The following data cover 11 crystals that contain tellurium. Their volume per atom and density were calculated with PBEsol, using VASP. The mean atomic mass is not a calculated result but follows from the formula.

```
crystal     structure  volume per atom (Å³)  density (g/cm³)  mean atomic mass (u)
GeSb2Te4         I422                  29.7            6.604                 118.1
BeTe        rock salt                  18.7            6.072                  68.3
GeSb2Te4           P1                  31.2            6.292                 118.1
GeSb4Te7        P-3m1                  30.5            6.585                 121.1
TiTe             R-3m                  21.6            6.757                  87.7
PbTe2            Imm2                  34.7            7.384                 154.1
Ti2TeSe         P-3m1                  18.9            6.647                  75.6
MoTe2             R3m                  24.9            7.812                 117.0
SnTe3           Fm-3m                  27.2            7.651                 125.4
PbTe      zinc blende                  46.8            5.941                 167.4
NaRhTe          P-6m2                  23.2            6.035                  84.5
```

Of the crystals listed, PbTe has the largest volume per atom (46.8 Å³) and BeTe the smallest volume per atom (18.7 Å³). There is a general tendency for a larger volume per atom to be accompanied by a higher mean atomic mass. One departure from the tendency involves GeSb2Te4 (P1) and SnTe3. Although GeSb2Te4 (P1) has the larger volume per atom of the two, at 31.2 Å³ against 27.2 Å³, its mean atomic mass of 118.1 u is lower than the 125.4 u of SnTe3.